We look at the band gaps of 10 crystals of space group I-42d that contain sulfur. The numbers are calculated, not measured. The method is LDA, and the program is Quantum ESPRESSO. Before these calculations, all structures had been relaxed with r2SCAN. The column for mean atomic mass comes from the chemical formula alone.

```
crystal	mean atomic mass (u)	band gap (eV)
InAuS2	93.98	0.0
Cu2TeS	71.69	0.0
InAgS2	71.70	0.2
Cd2SeS	83.96	0.5
GaCuS2	49.35	0.7
MgHgS2	72.25	1.1
Zn2SeS	60.45	1.4
NaInS2	50.48	1.8
LiInS2	46.47	2.0
Mg2TeS	52.07	2.3
```

The band gap and the mean atomic mass tend to move in opposite directions. A larger band gap mostly comes with a lower mean atomic mass. Cd2SeS and Cu2TeS do not fit the tendency. Cd2SeS has a larger band gap (0.5 eV, against 0.0 eV for Cu2TeS). Its mean atomic mass is higher all the same (83.96 u, against 71.69 u). We see the same break with Zn2SeS and GaCuS2. For Zn2SeS, the band gap is 1.4 eV. For GaCuS2, it is 0.7 eV. So Zn2SeS has the larger band gap of the two. Still, its mean atomic mass is higher: 60.45 u for Zn2SeS and 49.35 u for GaCuS2.